**Fermi velocity and density of states near the Fermi level for a set of elemental crystals**

Values of Fermi velocity and density of states near the Fermi level for 10 elemental crystals are given below. They were calculated with Quantum ESPRESSO at the rSCAN level. Structures were taken from an earlier relaxation with r2SCAN.

```
crystal  structure  mean Fermi velocity (×10⁵ m/s)  DOS within 0.2 eV of the Fermi level (states/eV per atom)
La             bcc                            3.13                                                        2.6
La             hcp                            3.83                                                        1.8
Pt             fcc                            4.35                                                        1.8
Hf             fcc                            4.59                                                        1.4
Pt          I4/mmm                            6.85                                                        1.1
W              bcc                            8.37                                                        0.4
Cu             hcp                           10.32                                                        0.3
Cu             bcc                           11.62                                                        0.3
Ag             hcp                           14.37                                                        0.3
Ag             fcc                           14.72                                                        0.3
```

The highest Fermi velocity is found for Ag (fcc), with 14.72 ×10⁵ m/s. The lowest is found for La (bcc), with 3.13 ×10⁵ m/s. The density of states near the Fermi level and the Fermi velocity tend to move in opposite directions in this table.